# Elastic constant C12 and elastic constant C13 of crystals of two elements

Each row gives the calculated elastic constant C12 and elastic constant C13 of one of 11 crystals of two elements (PBEsol, the unnamed code).

| crystal | structure | C12 (GPa) | C13 (GPa) |
|---|---|---|---|
| Y2C | R-3m | 51 | 21.9 |
| NaCu2 | P6/mmm | 53 | 32.7 |
| CdP2 | I4_122 | 46 | 40.9 |
| VCd3 | I4/mmm | 88 | 67.6 |
| TaGa3 | I4/mmm | 114 | 71.7 |
| TiCu | R-3m | 113 | 87.7 |
| SiC5 | P-3m1 | 107 | 89.7 |
| Al2Ir | P-62m | 169 | 98.9 |
| TaCu2 | P6/mmm | 123 | 106.4 |
| Nb3Cu2 | I4/mmm | 155 | 124.8 |
| AlRh | NiAs type | 102 | 152.3 |

Where the elastic constant C12 is higher, the elastic constant C13 tends to be higher too. Compare TaGa3 and AlRh: the elastic constant C12 is 114 GPa against 102 GPa, so higher for TaGa3, but the elastic constant C13 of TaGa3, 71.7 GPa, is lower than the 152.3 GPa of AlRh. At the extremes of elastic constant C13 stand AlRh with 152.3 GPa and Y2C with 21.9 GPa.